The table below lists the Debye temperature and Poisson's ratio of 12 crystals that contain gallium, calculated with PBEsol+D3(BJ) in SIESTA 5.4.2.

```
crystal    structure  elastic Debye temperature (K)  Poisson's ratio
GaN         wurtzite                            598           0.2680
AlGaPN           R3m                            513           0.2871
GaP         wurtzite                            426           0.2522
Ga3AsPN         Imm2                            403           0.2724
Ga2AsP         P-4m2                            374           0.2478
Ga2AsP          P3m1                            372           0.2547
Ga3As2P         P3m1                            360           0.2499
GaAs            Pa-3                            336           0.2464
GaAs        wurtzite                            329           0.2531
GaIn3P4        P-43m                            318           0.2917
GaInAsP         Pmm2                            312           0.2805
GaSb     zinc blende                            260           0.2576
```

The highest Poisson's ratio in the table belongs to GaIn3P4, at 0.2917, and the lowest to GaAs (Pa-3), at 0.2464. There is no obvious connection between the Debye temperature and the Poisson's ratio of these crystals. The mean Poisson's ratio is 0.2758 among the 3 crystals that contain nitrogen and 0.2593 among the rest.